### Calculated minimum direct gaps for crystals of space group P-3m1

For 9 crystals of space group P-3m1 the minimum direct gaps were computed with G0W0@PBEsol, using VASP 6.6.1, and the results are listed below. All structures used here come from an earlier relaxation with rev-vdW-DF2. Keep in mind that the average atomic mass is simply worked out from the formula and involves no calculation of the crystal.

| crystal | mean atomic mass (u) | minimum direct gap (eV) |
|---|---|---|
| Si3H | 21 | 2.041 |
| Ge2As2Te5 | 104 | 0.433 |
| Sc2Ge2S5 | 44 | 1.242 |
| Ga2Ge2O5 | 41 | 1.472 |
| Ge2Sb2Te5 | 114 | 0.369 |
| Sc2Ge2Se5 | 70 | 1.070 |
| In2Ge2O5 | 51 | 0.742 |
| Pb2Bi2Se5 | 136 | 0.580 |
| Sc2Pb2Se5 | 100 | 1.465 |

Of all the entries, Si3H comes out with the largest minimum direct gap (2.041 eV) and Ge2Sb2Te5 with the smallest (0.369 eV). On the whole, the mean atomic mass goes down as the minimum direct gap goes up: where the minimum direct gap is larger, the mean atomic mass is usually lower. Sc2Pb2Se5 goes against this. Its minimum direct gap is larger than that of In2Ge2O5 (1.465 eV against 0.742 eV), yet its mean atomic mass is higher (100 u against 51 u). Compare Ga2Ge2O5 with Sc2Pb2Se5: the minimum direct gap is 1.472 eV versus 1.465 eV, nearly equal, but the mean atomic mass is 41 u versus 100 u.